# Ionisation energy and minimum direct gap, computed for films that contain aluminium

Below you'll find the ionisation energy and minimum direct gap of 21 films that contain aluminium. Everything was calculated in SIESTA at the LDA level. For the structures, we started from ones relaxed with PBE.

\begin{tabular}{lrrrr}
\hline
crystal & crystal structure & film & ionisation energy (eV) & minimum direct gap (eV) \\
\hline
Al2O3(0001) & R-3c & 6.6 Å & 7.30 & 4.994 \\
YAlO3(11-20) & – & 11 Å, O at the surface & 6.72 & 3.954 \\
ScAlO3(11-20) & R3c & 10.2 Å & 6.97 & 3.772 \\
Al2PN(11-20) & P3m1 & 3.5 Å & 5.79 & 2.619 \\
AlGaO3(10-11) & R-3 & 4.1 Å & 6.51 & 2.528 \\
Al4C3(11-20) & R-3m & 6.7 Å & 4.91 & 1.675 \\
AlInCu2Se4(11-20) & P-3m1 & 7.9 Å & 5.77 & 1.615 \\
GaAlN2(11-20) & P3m1 & 4.8 Å & 5.67 & 1.514 \\
AlAs(110) & zinc blende & 18.2 Å & 5.41 & 1.513 \\
ScAlN2(110) & P4/mmm & 6.5 Å & 3.80 & 1.255 \\
Al6SbAs4P(010) & Cm & 18.4 Å & 5.27 & 1.212 \\
Al2InSb2As(11-20) & P3m1 & 8.7 Å & 4.95 & 1.200 \\
Al3GaSb4(11-20) & R3m & 8.8 Å & 4.85 & 1.187 \\
Al2InSb3(11-20) & P3m1 & 9.0 Å & 4.85 & 1.186 \\
InAlN2(11-20) & P3m1 & 6.7 Å & 5.64 & 1.160 \\
Al2InP2N(11-20) & P3m1 & 7.5 Å & 5.39 & 1.155 \\
Al2GaSb3(11-20) & P3m1 & 8.8 Å & 4.83 & 1.154 \\
Al2Ga3As5(100) & Imm2 & 8.1 Å & 5.24 & 1.134 \\
GaAlAs2(100) & P-4m2 & 6.1 Å & 5.29 & 0.684 \\
Al2GaAs3(100) & Imm2 & 6.1 Å & 5.36 & 0.664 \\
Al3Ga2Sb4As(100) & Imm2 & 8.7 Å & 4.83 & 0.612 \\
\hline
\end{tabular}

In most cases, a crystal with a higher ionisation energy also has a larger minimum direct gap. One exception is Al2GaAs3(100) against ScAlN2(110): Al2GaAs3(100) has the higher ionisation energy (5.36 eV versus 3.80 eV), but its minimum direct gap is smaller, 0.664 eV versus 1.255 eV. Take the 4 crystals that contain oxygen: mean ionisation energy 6.88 eV. The others: mean ionisation energy 5.17 eV. Of all the crystals listed, Al2O3(0001) comes out with the highest ionisation energy, 7.30 eV, while ScAlN2(110) has the lowest, 3.80 eV.